### Minimum direct gaps across crystals that contain scandium

This table brings together 15 crystals that contain scandium and reports their minimum direct gaps, which we compute with PBE in SIESTA 5.4.2. Before these calculations, the crystal structures had been relaxed with PBEsol. The mean atomic mass in the table follows from the formula and not from the calculations.

```
crystal     structure  mean atomic mass (u)  minimum direct gap (eV)
Sc2Ga3BiN6       P3m1                 49.34                     1.66
ScTaO4           P2/c                 48.32                     4.07
ScTaO4           C2/m                 48.32                     4.10
La2ScAlO6         R-3                 44.58                     4.45
BaSc2ZrO6      P4/mmm                 41.45                     1.35
Sc3InN4         Pm-3m                 38.21                     0.68
Sc3Ga3WO12         R3                 37.89                     3.35
CuScO2       P6_3/mmc                 35.12                     2.44
Sc6InN7          C2/m                 34.47                     0.95
YScAlN3          P3m1                 33.81                     1.46
ScNbO4           P2_1                 33.64                     2.70
Sc6GaN7          C2/m                 31.25                     0.82
Sc2AlGaO6          R3                 28.26                     4.83
Sc4AlN5          C2/m                 27.68                     1.31
Sc2O3             R-3                 27.58                     4.16
```

Sc2AlGaO6 has the largest minimum direct gap in the table, 4.83 eV, and Sc3InN4 the smallest, 0.68 eV. The minimum direct gap varies from crystal to crystal without any evident link to the mean atomic mass.

Whether all of these crystals can be made is a question that calculations of this kind do not answer, and some of them exist only on paper.